### Computed Debye temperature and band gap for crystals that contain scandium

Calculations with CP2K at the PBEsol level yielded the Debye temperature and band gap reported below for 9 crystals that contain scandium.

| crystal | structure | elastic Debye temperature (K) | band gap (eV) |
|---|---|---|---|
| Sc2Ti2O7 | Fd-3m | 742.6 | 2.252 |
| Sc3AlO6 | R3 | 726.5 | 4.372 |
| Sc2AlGaS5O | Cm | 421.4 | 0.648 |
| ScNiSb | half-Heusler | 405.7 | 0.291 |
| LaScAl4 | F-43m | 401.7 | 0.000 |
| CaScGeH | P-6m2 | 343.0 | 0.000 |
| ScAuO2 | R-3m | 319.0 | 1.714 |
| ScAg | CsCl type | 284.6 | 0.000 |
| Sc2Pd2Pb | P4/mbm | 253.5 | 0.000 |

Across the table, the band gap generally follows the Debye temperature: where the Debye temperature is higher, the band gap is usually larger too. For ScNiSb and ScAuO2 the tendency does not hold. With 405.7 K, the Debye temperature of ScNiSb is higher than the 319.0 K of ScAuO2, yet its band gap, 0.291 eV, is smaller than 1.714 eV. The Debye temperature ranges from 253.5 K for Sc2Pd2Pb to 742.6 K for Sc2Ti2O7.